The table holds calculated minimum direct gap, mean nearest-neighbour distance and ionisation energy of 10 single layers. Method: PBEsol. Program: GPAW.

```
crystal      minimum direct gap (eV)  mean nearest-neighbour distance (Å)  ionisation energy (eV)
CaI2                           4.381                                3.112                   6.680
BiBr3                          3.095                                2.867                   7.155
SnCl2                          3.011                                2.844                   6.597
P2Se3                          1.960                                2.287                   5.412
ZrIN                           1.767                                2.440                   5.075
CuBr                           1.646                                2.453                   5.223
Bi2PICl2                       1.315                                2.729                   5.134
ScSb3Te3Se3                    1.225                                2.789                   5.182
HfTiSe2S2                      0.656                                2.501                   6.316
In2Sb2Te3S3                    0.403                                2.698                   4.965
```

A higher ionisation energy mostly goes with a larger minimum direct gap. HfTiSe2S2 and ZrIN break the trend. The ionisation energy is higher for HfTiSe2S2 (6.316 eV) than for ZrIN (5.075 eV). The minimum direct gap is smaller for HfTiSe2S2 (0.656 eV) than for ZrIN (1.767 eV). BiBr3 has the highest ionisation energy in the table, 7.155 eV. The lowest ionisation energy belongs to In2Sb2Te3S3, with 4.965 eV.